Given: the density, formation energy, volume per atom and minimum direct gap of 6 crystals of space group R3m, as calculated with rev-vdW-DF2 in VASP 6.6.1.

| crystal | density (g/cm³) | formation energy (eV/atom) | volume per atom (Å³) | minimum direct gap (eV) |
|---|---|---|---|---|
| YbGeAsCl | 5.86 | -1.245 | 25.242 | 1.1 |
| TaPb3PO8 | 8.16 | -2.051 | 15.045 | 2.9 |
| GeSnTeSe | 5.97 | -0.278 | 27.650 | 0.4 |
| Ga2TeSe | 5.16 | -0.419 | 27.834 | 0.3 |
| VPb3PO8 | 7.52 | -2.043 | 14.124 | 3.2 |
| NbPb3PO8 | 7.45 | -2.036 | 14.967 | 2.9 |

Crystals with a larger minimum direct gap mostly have a smaller volume per atom.

These results say nothing about whether each crystal can be made. Some exist only on paper.